### Point defects in crystals that contain iron and their calculated density of states near the Fermi level, maximum atomic spin moment and defect formation energy

The table below lists the density of states near the Fermi level, maximum atomic spin moment and defect formation energy of 14 point defects in crystals that contain iron, all calculated with PBE in Quantum ESPRESSO.

\begin{tabular}{lrrrrr}
\hline
crystal & crystal structure & defect & DOS within 0.4 eV of the Fermi level (states/eV per atom) & max. spin moment of an atom (μB) & defect formation energy (eV) \\
\hline
FeNi6Pt & P4/mmm & Ni-on-Pt antisite, cell of 32 atoms & 1.201 & 2.938 & 0.321 \\
Mn2FeIr & Heusler & Ir-on-Mn antisite, cell of 32 atoms & 1.071 & 2.720 & 0.663 \\
FeNi & R-3m & Ni vacancy, cell of 31 atoms & 1.056 & 2.641 & 1.927 \\
FePd & R-3m & Fe-on-Pd antisite, cell of 32 atoms & 0.958 & 3.009 & 0.154 \\
ZrFe2 & cubic Laves & Fe-on-Zr antisite, cell of 24 atoms & 0.840 & 2.878 & 0.043 \\
Fe7Co & Im-3m & Fe vacancy (next to 2 Co and 6 Fe), cell of 31 atoms & 0.816 & 2.624 & 2.329 \\
FePt & P4/mmm & Fe-on-Pt antisite, +1.6\% biaxial strain in the (001) plane, cell of 32 atoms & 0.815 & 3.062 & 0.364 \\
FeNi3 & Cu3Au type & H interstitial, cell of 33 atoms & 0.805 & 2.975 & 0.127 \\
Fe2Co3 & I4/mmm & Co vacancy (8-fold site), cell of 24 atoms & 0.784 & 2.804 & 1.535 \\
FeCo & C2/m & Co vacancy (14-fold site), cell of 23 atoms & 0.733 & 2.788 & 1.628 \\
CsFeSe2 & Immm & Se vacancy (2-fold site), cell of 31 atoms & 0.606 & 3.021 & 1.722 \\
LuVFeO4 & R3m & Fe vacancy, cell of 27 atoms & 0.599 & 3.422 & -0.455 \\
CdFeO2 & R-3m & Cd-on-Fe antisite, cell of 28 atoms & 0.306 & 3.437 & -0.474 \\
Rb4FeSbCl12 & P4/mmm & Sb interstitial, cell of 37 atoms & 0.179 & 3.713 & -1.779 \\
\hline
\end{tabular}

The defect formation energy is highest for the Fe vacancy in Fe7Co, at 2.329 eV, and lowest for the Sb interstitial in Rb4FeSbCl12, at −1.779 eV. In most of the table, the defect formation energy falls as the maximum atomic spin moment rises, so that a larger maximum atomic spin moment tends to come with a lower defect formation energy. The Fe-on-Pt antisite in FePt and the Fe-on-Zr antisite in ZrFe2 go against this. Although the Fe-on-Pt antisite in FePt has the larger maximum atomic spin moment of the two (3.062 μB and 2.878 μB), its defect formation energy of 0.364 eV is higher than the 0.043 eV of the Fe-on-Zr antisite in ZrFe2. The Se vacancy in CsFeSe2 and the Ni-on-Pt antisite in FeNi6Pt also go against the tendency. Although the Se vacancy in CsFeSe2 has the larger maximum atomic spin moment (3.021 μB compared with 2.938 μB), its defect formation energy (1.722 eV) is higher than that of the Ni-on-Pt antisite in FeNi6Pt (0.321 eV). Defect energies are for atoms exchanged with the pure elements, and the defects are neutral.